Computed Fermi velocity, mean nearest-neighbour distance and net spin moment per atom of selected crystals that contain cobalt

Listed here are 10 crystals that contain cobalt with their Fermi velocity, mean nearest-neighbour distance and net spin moment per atom. I obtained every value from r2SCAN+rVV10 calculations run in VASP.

```
crystal  structure  mean Fermi velocity (×10⁵ m/s)  mean nearest-neighbour distance (Å)  net moment per atom (μB)
CrCo2Ge    Heusler                           2.778                                2.459                     1.000
AlCo       WC type                           5.315                                2.452                     0.453
TiCo2Ge    Heusler                           4.272                                2.509                     0.500
TiCo     CsCl type                           4.126                                2.582                     0.446
Fe2CoPd       P3m1                           3.789                                2.511                     2.016
NbCo2Ni     P4/mmm                           3.612                                2.550                     0.217
Co2Pd       I4/mmm                           4.152                                2.498                     1.382
CoCu       WC type                           5.357                                2.467                     0.889
MnCo2Ge    Heusler                           5.398                                2.457                     1.254
CoNi     CsCl type                           3.632                                2.415                     1.308
```

MnCo2Ge has the highest Fermi velocity in the table, at 5.398 ×10⁵ m/s, and CrCo2Ge the lowest, at 2.778 ×10⁵ m/s. I see no clear relation between Fermi velocity and mean nearest-neighbour distance in this table.